Minimum optical phonon frequency, density and mean nearest-neighbour distance across crystals that contain tin

This data set contains 13 crystals that contain tin. For each, MACE with MACE-MPA-0 provides the calculated minimum optical phonon frequency, density and mean nearest-neighbour distance.

```
crystal      structure  min. optical phonon at Γ (cm⁻¹)  density (g/cm³)  mean nearest-neighbour distance (Å)
HfCd2SnO6         I4/m                             −189             7.96                               2.1283
LaTiAlSnO6       F-43m                             −130             6.09                               2.0851
Hf4Cu3SnO12       Im-3                              −78             8.48                               2.0649
BaSn2PbO6         I4mm                              −60             7.74                               2.2058
NbSiSnC           P3m1                              −48             6.13                               2.2067
InHgSnO4        Pmc2_1                              −44             8.11                               2.1277
Ba3TaSn2O9      P4/mmm                              −38             7.28                               2.2322
GeSnTe2           R-3m                              −33             6.23                               3.0638
Ge4SnPb3          Pmm2                               28             6.85                               2.7132
Ag5Sn              R32                               55             9.61                               2.9761
SnPb3O6            R-3                               58             9.22                               2.2111
CuAgPtSn         F-43m                               81            11.92                               2.8002
Ni2RuSn        Heusler                              116            10.07                               2.6233
```

The minimum optical phonon frequency ranges from −189 cm⁻¹ for HfCd2SnO6 to 116 cm⁻¹ for Ni2RuSn. Crystals with a larger mean nearest-neighbour distance mostly have a higher minimum optical phonon frequency as well. GeSnTe2 breaks the pattern relative to Ni2RuSn. Its mean nearest-neighbour distance is larger (3.0638 Å against 2.6233 Å), while its minimum optical phonon frequency is lower (−33 cm⁻¹ against 116 cm⁻¹). Nearly equal mean nearest-neighbour distances (2.1283 Å for HfCd2SnO6, 2.1277 Å for InHgSnO4) go with clearly different minimum optical phonon frequencies (−189 cm⁻¹ and −44 cm⁻¹). The 7 crystals that contain oxygen have a mean minimum optical phonon frequency of −69 cm⁻¹. The others average 33 cm⁻¹. When the phonon table shows a negative frequency, the calculation has found an imaginary mode, so the structure is not stable in its present form.